## Calculated band gaps for crystals of two elements

We now look at 19 crystals of two elements. Their band gaps, as given below, come from MGGAC calculations carried out in VASP. Before these calculations, the structures were relaxed with a different method, r2SCAN+D3(BJ). The mean atomic mass is simply worked out from the formula, so it is not a result of the calculations.

```
crystal           band gap (eV)  mean atomic mass (u)
TaS2 (R-3m)                 0.0                 81.69
Te2C (rutile)               1.1                 89.07
PS2 (C2/m)                  1.4                 31.70
ZrS2 (CdI2 type)            1.4                 51.78
InSe (P-6m2)                1.6                 96.90
InSe (R3m)                  1.6                 96.90
AsS2 (C2/m)                 1.6                 46.35
AuCl3 (P2_1/c)              1.7                 75.83
BiS2 (C2/m)                 1.7                 91.03
SeO2 (Aea2)                 1.8                 36.99
InS (P-6m2)                 1.9                 73.44
SiS2 (CdI2 type)            2.3                 30.74
PbF4 (C2/c)                 2.6                 56.64
Se2C (rutile)               2.8                 56.65
SO2 (Aea2)                  3.1                 21.35
CS2 (rutile)                3.5                 25.38
SnF4 (C2/c)                 4.6                 38.94
CO2 (rutile)                7.9                 14.67
SiF4 (C2/c)                 9.5                 20.82
```

There is a general tendency for the mean atomic mass to be lower in crystals whose band gap is larger. An exception appears with InS and PS2. The mean atomic mass of InS is higher (73.44 u, against 31.70 u for PS2), even though InS has the larger band gap (1.9 eV, against 1.4 eV). The largest band gap in the table belongs to SiF4 (9.5 eV). The smallest band gap belongs to TaS2 (0.0 eV).